## Calculated lattice parameter c, estimated Vickers hardness, elastic constant C44 and elastic constant C33 of crystals with the wurtzite structure

The lattice parameter c, estimated Vickers hardness, elastic constant C44 and elastic constant C33 given here for 15 crystals with the wurtzite structure are calculated values, obtained with PET-OMat-S in UPET.

| crystal | c (Å) | estimated Vickers hardness (GPa) | C44 (GPa) | C33 (GPa) |
|---|---|---|---|---|
| InAs | 7.1738 | 3.8 | 21 | 98.27 |
| GaSb | 7.2032 | 4.1 | 24 | 92.97 |
| AlSb | 7.2164 | 4.2 | 24 | 97.11 |
| InP | 6.9003 | 4.7 | 27 | 119.95 |
| SiSn | 7.0401 | 5.2 | 30 | 125.47 |
| GaAs | 6.6826 | 5.7 | 32 | 132.60 |
| AlAs | 6.6352 | 6.1 | 34 | 139.27 |
| AlP | 6.3735 | 7.0 | 39 | 171.55 |
| GaP | 6.3969 | 7.1 | 40 | 174.42 |
| SiGe | 6.5002 | 7.8 | 44 | 168.86 |
| BSb | 6.1332 | 12.5 | 72 | 239.17 |
| GaN | 5.2408 | 17.7 | 103 | 368.80 |
| BP | 5.3052 | 23.9 | 137 | 435.21 |
| SiC | 5.0715 | 28.1 | 153 | 542.09 |
| BN | 4.2218 | 56.8 | 321 | 1021.23 |

The estimated Vickers hardness decreases at every step of the series AlAs 6.1 GPa, GaAs 5.7 GPa, InAs 3.8 GPa, in which a single element moves down its group.